For 6 crystals of 5 elements, the formation energy, mean nearest-neighbour distance and effective hole mass were computed with HSE06+D3(BJ) in the unnamed plane-wave code. The table shows them.

| crystal | structure | formation energy (eV/atom) | mean nearest-neighbour distance (Å) | hole mass (mₑ) |
|---|---|---|---|---|
| H3Se2C4NO | P-1 | -0.06 | 1.3159 | 0.53 |
| CuH12C4I2N20 | P4nc | -0.01 | 1.2415 | 1.09 |
| CuH12C4Br2N20 | P4nc | -0.04 | 1.2314 | 1.12 |
| HgH4C3NCl2 | P-1 | -0.29 | 1.4750 | 1.37 |
| PH2SeC8F3 | P-1 | -0.25 | 1.3417 | 2.19 |
| ZnH10C10N2F4 | P2_1/c | -0.52 | 1.2236 | 4.29 |

On the whole, the effective hole mass is smaller where the formation energy is higher. Compare CuH12C4I2N20 with H3Se2C4NO: formation energy -0.01 eV/atom against -0.06 eV/atom, effective hole mass 1.09 mₑ against 0.53 mₑ. The formation energy of CuH12C4I2N20 is higher, and still its effective hole mass is larger. ZnH10C10N2F4 has the largest effective hole mass in the table (4.29 mₑ). The smallest effective hole mass belongs to H3Se2C4NO (0.53 mₑ).